**Calculated minimum direct gap, maximum zone-centre phonon frequency without LO shift and lattice thermal conductivity at 300 K for crystals of space group P-3m1**

The table below lists the minimum direct gap, maximum zone-centre phonon frequency without LO shift and lattice thermal conductivity at 300 K of 7 crystals of space group P-3m1, all calculated with PBEsol in VASP.

```
crystal	minimum direct gap (eV)	max. phonon at Γ, no LO shift (cm⁻¹)	lattice thermal conductivity at 300 K (W/(m K))
MgBe2N2	5.045	795.5	40
AlGaAg2O4	2.284	722.0	27
MgCd2O3	0.613	496.3	6
SrZn2As2	0.310	197.5	5
CdPb2Te2S	0.641	186.1	1
BaCa2Sb2	1.421	183.1	3
La2Se3	1.667	175.4	1
```

There is a general tendency for the maximum zone-centre phonon frequency without LO shift to be higher where the lattice thermal conductivity at 300 K is higher. An exception is BaCa2Sb2: its lattice thermal conductivity at 300 K (3 W/(m K)) is higher than that of CdPb2Te2S (1 W/(m K)), yet its maximum zone-centre phonon frequency without LO shift, 183.1 cm⁻¹, is lower than that of CdPb2Te2S (186.1 cm⁻¹). Among these crystals, MgBe2N2 has the highest maximum zone-centre phonon frequency without LO shift, 795.5 cm⁻¹, and La2Se3 the lowest maximum zone-centre phonon frequency without LO shift, 175.4 cm⁻¹.